### Table of density, Fermi velocity, density of states near the Fermi level and volume per atom for crystals that contain germanium

The table lists the density, Fermi velocity, density of states near the Fermi level and volume per atom of 8 crystals that contain germanium, calculated with PBE in GPAW.

| crystal | structure | density (g/cm³) | mean Fermi velocity (×10⁵ m/s) | DOS within 0.2 eV of the Fermi level (states/eV per atom) | volume per atom (Å³) |
|---|---|---|---|---|---|
| LuIn2Ge | P4/mmm | 8.732 | 7.50 | 0.4 | 22.688 |
| GeAs | I4mm | 5.835 | 12.91 | 0.3 | 20.996 |
| GaCdGeH | P3m1 | 5.680 | 9.28 | 0.3 | 18.695 |
| TiMoGe2 | P4mm | 7.621 | 4.90 | 0.5 | 15.746 |
| CuGePF | P4/mmm | 5.067 | 10.77 | 0.2 | 15.251 |
| Li3Ge | Fm-3m | 2.547 | 7.52 | 0.3 | 15.233 |
| Mn3Ge | Cu3Au type | 8.090 | 1.86 | 1.2 | 12.185 |
| FeCoSiGe | P4mm | 7.703 | 2.95 | 0.5 | 11.613 |

Of the crystals listed, GeAs has the highest Fermi velocity (12.91 ×10⁵ m/s) and Mn3Ge the lowest (1.86 ×10⁵ m/s). There is a broad tendency for the Fermi velocity to fall as the density of states near the Fermi level rises, with some exceptions. GeAs does not follow this pattern: its density of states near the Fermi level is higher than that of CuGePF (0.3 states/eV per atom against 0.2 states/eV per atom), yet its Fermi velocity is higher (12.91 ×10⁵ m/s against 10.77 ×10⁵ m/s). PBE usually gives volumes slightly larger than measured, and so densities slightly too low.